# Calculated work function and density of states near the Fermi level for films with (0001) faces that contain silver

We calculated the work function and density of states near the Fermi level of 16 films with (0001) faces that contain silver with PBEsol, using Quantum ESPRESSO 7.5, and list them in the table.

```
crystal          crystal structure                     film  work function (eV)  DOS within 0.2 eV of the Fermi level (states/eV per atom)
AgAuPd(0001)                     –  14 Å, Pd at the surface                 5.3                                                      0.457
Ta5Co9Ag6(0001)                  –  10 Å, Ag at the surface                 5.1                                                      0.663
AgIrRu(0001)                     –  13 Å, Ag at the surface                 5.0                                                      0.759
NiAgAu(0001)                     –  14 Å, Ni at the surface                 4.9                                                      1.286
Ag(0001)                       hcp                    7.1 Å                 4.6                                                      0.301
Cu2Ag3(0001)                     –  12 Å, Cu at the surface                 4.6                                                      0.336
CdAg3(0001)               P6_3/mmc                    4.8 Å                 4.6                                                      0.357
Ti3Ag(0001)               P6_3/mmc                    7.2 Å                 4.4                                                      1.851
InAg2(0001)                      –   8 Å, Ag at the surface                 4.3                                                      0.360
Al2Ag3(0001)                     –  12 Å, Al at the surface                 4.3                                                      0.334
In3Ag2(0001)                 P-3m1                   11.7 Å                 4.1                                                      0.404
Li2Ag(0001)                      –  15 Å, Ag at the surface                 4.1                                                      0.380
LiAg(0001)                       –  10 Å, Ag at the surface                 4.1                                                      0.362
Mg2AgAu(0001)                    –   8 Å, Ag at the surface                 4.1                                                      0.461
TiAg(0001)                       –   9 Å, Ag at the surface                 4.0                                                      1.068
LiAgAu(0001)                     –  14 Å, Li at the surface                 3.7                                                      0.364
```

The density of states near the Fermi level ranges from 0.301 states/eV per atom for Ag(0001) up to 1.851 states/eV per atom for Ti3Ag(0001). The density of states near the Fermi level does not follow the work function in any clear way here.